Band gap, ionisation energy and electron affinity calculated for films with (001) faces

The following table contains calculated values of band gap, ionisation energy and electron affinity for 9 films with (001) faces. The calculations were carried out in GPAW with LDA. The crystal structures used here had been relaxed beforehand with a different method, r2SCAN.

| crystal | crystal structure | film | band gap (eV) | ionisation energy (eV) | electron affinity (eV) |
|---|---|---|---|---|---|
| GaAs(001) | Pa-3 | 7.1 Å | 1.32 | 5.4 | 4.064 |
| SnO2(001) | Fd-3m | 4.5 Å | 1.34 | 6.5 | 5.201 |
| Cs2Se(001) | Pnma | 10.7 Å | 1.51 | 3.0 | 1.503 |
| AlAs(001) | Pa-3 | 7.0 Å | 1.66 | 5.8 | 4.119 |
| Si3Sn(001) | Cmcm | 4.0 Å, H-capped | 1.97 | 5.2 | 3.197 |
| SiO2(001) | rutile | 12.1 Å | 2.60 | 6.9 | 4.315 |
| MgSiO3(001) | C2/c | 9.8 Å | 3.11 | 6.5 | 3.360 |
| CdCl2(001) | Pnnm | 3.9 Å | 3.19 | 8.0 | 4.853 |
| AlN(001) | rock salt | 18.2 Å | 3.45 | 5.0 | 1.556 |

The smallest electron affinity in this set, 1.503 eV, belongs to Cs2Se(001), and the largest electron affinity, 5.201 eV, belongs to SnO2(001). In general, the ionisation energy tends to be higher where the electron affinity is larger. This is a tendency, not a strict rule. The trend does not hold everywhere. Compared with SiO2(001), SnO2(001) has a larger electron affinity (5.201 eV against 4.315 eV), but its ionisation energy is lower (6.5 eV against 6.9 eV).